# Table of surface energy and mean nearest-neighbour distance for films that contain oxygen

For 12 films that contain oxygen, rigid-ion Morse calculations in LAMMPS 22 Jul 2025 yield the surface energy and mean nearest-neighbour distance shown in the table.

```
crystal        crystal structure    film  surface energy (J/m²)  mean nearest-neighbour distance (Å)
MnZnO2(11-20)              P-6m2   3.6 Å                   0.98                               2.0263
TiO2(001)               I4_1/amd   7.3 Å                   1.31                               1.9198
LiAlO2(11-20)               R-3m   5.7 Å                   2.58                               1.8324
ZnSnO3(0001)                 R-3   4.8 Å                   0.80                               1.9527
CaSnO3(10-11)                R-3   4.5 Å                   1.09                               2.1096
MgO(110)               rock salt   8.8 Å                   2.02                               2.0619
SiGeO4(100)              P-42_1m   6.5 Å                   1.90                               1.6896
Li2ZrO3(010)                C2/c   9.1 Å                   3.01                               2.0149
MgSiO3(100)                 C2/m  18.8 Å                   0.89                               1.6958
Li2O(111)           antifluorite  10.7 Å                   0.65                               1.9954
ScAlO3(11-20)                R3m   9.6 Å                   1.85                               1.8628
Al2O3(11-20)                 R3m   7.6 Å                   2.50                               1.7523
```

The mean nearest-neighbour distance gives no useful indication of the surface energy here. SiGeO4(100) and MgSiO3(100) share almost the same mean nearest-neighbour distance (1.6896 Å, 1.6958 Å) and still differ clearly in surface energy (1.90 J/m², 0.89 J/m²). Li2ZrO3(010) tops the table in surface energy with 3.01 J/m². Li2O(111) sits at the bottom with 0.65 J/m².